This table covers 8 crystals of space group Pmm2 that contain antimony. Its columns give the density and volume per atom, computed with MACE-MPA-0 using MACE. The mean atomic mass is given by the composition. The calculations do not produce it.

```
crystal     density (g/cm³)  mean atomic mass (u)  volume per atom (Å³)
Al3InSbP3               3.5                 51.31                24.098
AlIn3Sb2P2              4.8                 84.61                29.347
Ga2SbAs                 5.2                 84.03                26.670
YGaIn2Sb4               6.6                109.41                27.484
GaIn3SbN3               6.6                 72.25                18.052
In3Ag3SnSb              7.7                113.57                24.334
In2Ag4SnSb              8.3                112.70                22.481
Ag3Sb                   9.1                111.34                20.236
```

Now compare the mean atomic mass with the density. Crystals whose mean atomic mass is higher mostly have a higher density too. This is a tendency, not a strict rule. Not every pair follows this. For AlIn3Sb2P2, the mean atomic mass is 84.61 u, above the 72.25 u of GaIn3SbN3. But the density of AlIn3Sb2P2 is 4.8 g/cm³, which is lower than the 6.6 g/cm³ of GaIn3SbN3. AlIn3Sb2P2 has the heavier atoms, yet it is less dense than GaIn3SbN3. The reason is that its atoms take up more room. Its volume per atom is 29.347 Å³, against 18.052 Å³ for GaIn3SbN3. Density is mean atomic mass over volume per atom. So the extra volume outweighs the extra mass. Likewise for In3Ag3SnSb compared with Ag3Sb. The higher mean atomic mass belongs to In3Ag3SnSb, with 113.57 u against 111.34 u. Its density should then follow the tendency. Instead it is lower, with 7.7 g/cm³ against 9.1 g/cm³ for Ag3Sb. In3Ag3SnSb is the less dense of the two. This is despite its heavier atoms. The whole reason is volume: 24.334 Å³ per atom for In3Ag3SnSb, 20.236 Å³ for Ag3Sb. Density is mean atomic mass over volume per atom.